Results for films with (11-20) faces: ionisation energy, electron affinity and band gap

Below are 9 films with (11-20) faces. Their ionisation energy, electron affinity and band gap come from PBE calculations run in VASP 6.6.1.

| crystal | crystal structure | film | ionisation energy (eV) | electron affinity (eV) | band gap (eV) |
|---|---|---|---|---|---|
| BaMnO3(11-20) | P6_3/mmc | 5.8 Å | 4.14 | 3.711 | 0.43 |
| AlInHgO4(11-20) | R3m | 5.0 Å | 6.73 | 5.036 | 1.70 |
| Al3Ga2SbAs4(11-20) | R3m | 8.3 Å | 5.06 | 4.077 | 0.98 |
| K4ZnP2(11-20) | R-3m | 14.1 Å | 2.78 | 2.312 | 0.46 |
| SiC(11-20) | wurtzite | 9.3 Å, H-capped | 5.08 | 2.209 | 2.87 |
| TiZnO3(11-20) | R3c | 7.7 Å | 7.01 | 4.412 | 2.60 |
| NaYO2(11-20) | R-3m | 5.1 Å | 3.84 | 1.963 | 1.87 |
| GaInAsP(11-20) | R3m | 10.3 Å | 5.02 | 4.081 | 0.94 |
| AgInTe2(11-20) | R3m | 4.7 Å | 5.38 | 3.904 | 1.48 |

Sorting by electron affinity roughly sorts by ionisation energy as well, in the same direction. BaMnO3(11-20) and SiC(11-20) go the other way. Although the electron affinity of BaMnO3(11-20) is larger (3.711 eV versus 2.209 eV), its ionisation energy of 4.14 eV is lower than the 5.08 eV found for SiC(11-20). No crystal here has an electron affinity above that of AlInHgO4(11-20), which is 5.036 eV, and none has one below that of NaYO2(11-20), which is 1.963 eV. The 3 crystals that contain indium have a mean electron affinity of 4.340 eV, the others one of 3.114 eV.